Calculations with SevenNet-l3i5 in SevenNet 0.13.0 give the formation energy, elastic constant C44 and Young's modulus for each of the 9 crystals of space group I-4m2 in the table.

```
crystal     formation energy (eV/atom)  C44 (GPa)  Young's modulus (GPa)
TiSi2SnO8                        -2.41       61.8                  217.4
LaTi2TaO8                        -2.96        4.9                   79.1
MgHg2Te3                         -0.40       17.1                   31.8
AlGa4As4N                        -0.24       37.2                   72.2
Si2Ge3C                           0.37       48.0                   88.9
MgHg2Te2Se                       -0.41       17.8                   33.6
GdPdRuSi2                        -0.88       46.6                  121.0
ZrSi2SnO8                        -2.57       80.8                  224.1
HfSi2SnO8                        -2.62       84.1                  236.5
```

The highest elastic constant C44 belongs to HfSi2SnO8, at 84.1 GPa. The lowest elastic constant C44 belongs to LaTi2TaO8, at 4.9 GPa. On the whole, the Young's modulus and the elastic constant C44 rise together: where the Young's modulus is higher, the elastic constant C44 is mostly higher too. Compare LaTi2TaO8 with MgHg2Te2Se: the Young's modulus is higher for LaTi2TaO8 (79.1 GPa) than for MgHg2Te2Se (33.6 GPa), while the elastic constant C44 of LaTi2TaO8 (4.9 GPa) is lower than that of MgHg2Te2Se (17.8 GPa). This is an exception to the tendency.